Calculated data: shear modulus and lattice parameter a of 7 crystals of space group Cmmm. Method: r2SCAN+rVV10. Program: unnamed code.

<table>
<tr><th>crystal</th><th>shear modulus (GPa)</th><th>a (Å)</th></tr>
<tr><td>ZrSi3O8</td><td>164</td><td>5.99</td></tr>
<tr><td>ZrGe3O8</td><td>126</td><td>6.31</td></tr>
<tr><td>W2MoO9</td><td>119</td><td>7.37</td></tr>
<tr><td>Mg3ZnO4</td><td>117</td><td>5.95</td></tr>
<tr><td>WMo2O9</td><td>115</td><td>7.36</td></tr>
<tr><td>SrCaZr2O6</td><td>98</td><td>8.02</td></tr>
<tr><td>CaZr2PbO6</td><td>90</td><td>8.08</td></tr>
</table>

Shear modulus and lattice parameter a tend to move in opposite directions. Where the shear modulus is higher, the lattice parameter a is mostly smaller. ZrGe3O8 goes against this: its shear modulus is higher than that of Mg3ZnO4 (126 GPa against 117 GPa), yet its lattice parameter a is larger (6.31 Å against 5.95 Å). Similar shear modulus does not mean similar lattice parameter a here. Mg3ZnO4 and WMo2O9 have 117 GPa and 115 GPa, but 5.95 Å and 7.36 Å.